### Mean nearest-neighbour distance and formation energy for a set of crystals that contain nitrogen

Using r2SCAN as implemented in VASP, the mean nearest-neighbour distance and formation energy of 7 crystals that contain nitrogen were calculated. The results are shown below. The column for mean atomic mass needs no calculation, since it follows from the chemical formula.

| crystal | structure | mean atomic mass (u) | mean nearest-neighbour distance (Å) | formation energy (eV/atom) |
|---|---|---|---|---|
| CaMgHN | I-4m2 | 19.85 | 2.25 | -0.735 |
| Hf2Ti6CN3 | C2/m | 58.18 | 2.11 | -1.286 |
| TaNb5CN5 | P3m1 | 60.63 | 2.18 | -1.066 |
| CsWN2F | P4/mmm | 72.75 | 2.23 | -0.731 |
| TiNb2CN2 | Pm | 45.62 | 2.09 | -1.053 |
| HfNb2Mo3N6 | P3m1 | 61.35 | 2.20 | -0.890 |
| SrTaNO2 | P4mm | 62.91 | 2.09 | -2.664 |

Of all entries, SrTaNO2 has the lowest formation energy at -2.664 eV/atom, and CsWN2F the highest at -0.731 eV/atom. In general, the formation energy tends to be higher where the mean nearest-neighbour distance is larger, though not in every case. For Hf2Ti6CN3 (mean nearest-neighbour distance 2.11 Å, formation energy -1.286 eV/atom) and TiNb2CN2 (mean nearest-neighbour distance 2.09 Å, formation energy -1.053 eV/atom), the tendency fails: the larger mean nearest-neighbour distance belongs to Hf2Ti6CN3, yet its formation energy is lower.

These results do not establish that every crystal listed can be made. Some of them are known only from calculations.